## Computed densities of states near the Fermi level for crystals of space group Pmm2 that contain indium

Calculations with PBE in FLEUR supply the densities of states near the Fermi level of 9 crystals of space group Pmm2 that contain indium, which the following table sets side by side. Before these calculations, PBEsol relaxes the crystal structures. The mean atomic mass is simple arithmetic on the formula, not an output of the calculations.

| crystal | mean atomic mass (u) | DOS within 0.2 eV of the Fermi level (states/eV per atom) |
|---|---|---|
| InAgAu2 | 154.16 | 0.26 |
| InAg5SnSb | 111.83 | 0.30 |
| LuYGa2In4 | 107.83 | 0.40 |
| ZnIn2Pd | 100.36 | 0.30 |
| AlInSbAs | 84.62 | 0.40 |
| La2Al3In | 78.93 | 0.54 |
| AlInSbP | 73.63 | 0.36 |
| InBSbP | 69.59 | 0.45 |
| InFePN | 53.91 | 0.49 |

Sort the crystals by mean atomic mass, and their densities of states near the Fermi level mostly run the other way. With a mean atomic mass of 78.93 u, La2Al3In outranks InBSbP at 69.59 u. Its density of states near the Fermi level, however, comes out higher: 0.54 states/eV per atom for La2Al3In against 0.45 states/eV per atom for InBSbP. The density of states near the Fermi level ranges from 0.26 states/eV per atom for InAgAu2 up to 0.54 states/eV per atom for La2Al3In. Calculations like these say nothing about whether each crystal can be made, and some of the crystals are purely theoretical.